Calculated maximum atomic spin moment, gap between filled and empty levels and defect formation energy of point defects in crystals that contain nitrogen

Below are maximum atomic spin moment, gap between filled and empty levels and defect formation energy of 7 point defects in crystals that contain nitrogen. All values were calculated with PBEsol in Quantum ESPRESSO.

<table>
<tr><th>crystal</th><th>crystal structure</th><th>defect</th><th>max. spin moment of an atom (μB)</th><th>gap between filled and empty levels (eV)</th><th>defect formation energy (eV)</th></tr>
<tr><td>GaInN2</td><td>P3m1</td><td>In vacancy (site 2 of 3), cell of 35 atoms</td><td>0.5</td><td>0.000</td><td>6.23</td></tr>
<tr><td>AlInBN3</td><td>Cm</td><td>N vacancy (site 5 of 6), cell of 35 atoms</td><td>0.0</td><td>0.068</td><td>3.85</td></tr>
<tr><td>Ca2IN</td><td>R-3m</td><td>I vacancy, cell of 27 atoms</td><td>0.0</td><td>0.403</td><td>3.22</td></tr>
<tr><td>ZrSi5N8</td><td>I-4</td><td>N vacancy (next to 3 Si), cell of 27 atoms</td><td>0.1</td><td>0.177</td><td>4.88</td></tr>
<tr><td>V3Ga3N8</td><td>Pm</td><td>V vacancy (site 1 of 3), cell of 27 atoms</td><td>0.1</td><td>0.000</td><td>8.25</td></tr>
<tr><td>Sr2NCl</td><td>R-3m</td><td>Sr vacancy, +1% biaxial strain in the (0001) plane, cell of 27 atoms</td><td>0.5</td><td>0.194</td><td>4.43</td></tr>
<tr><td>YSc3InN5</td><td>Cm</td><td>Sc vacancy (site 1 of 3), cell of 29 atoms</td><td>0.2</td><td>0.000</td><td>9.48</td></tr>
</table>

Split by whether they contain indium, the crystals give mean gap between filled and empty levels values of 0.023 eV (3 crystals) and 0.194 eV (the rest). Crystals with a larger gap between filled and empty levels mostly have a lower defect formation energy. The N vacancy in ZrSi5N8 does not fit this trend. Its gap between filled and empty levels is larger than that of the N vacancy in AlInBN3 (0.177 eV against 0.068 eV), yet its defect formation energy is higher (4.88 eV against 3.85 eV). Energies are given for neutral defects, taking the pure elements as the source and sink of atoms.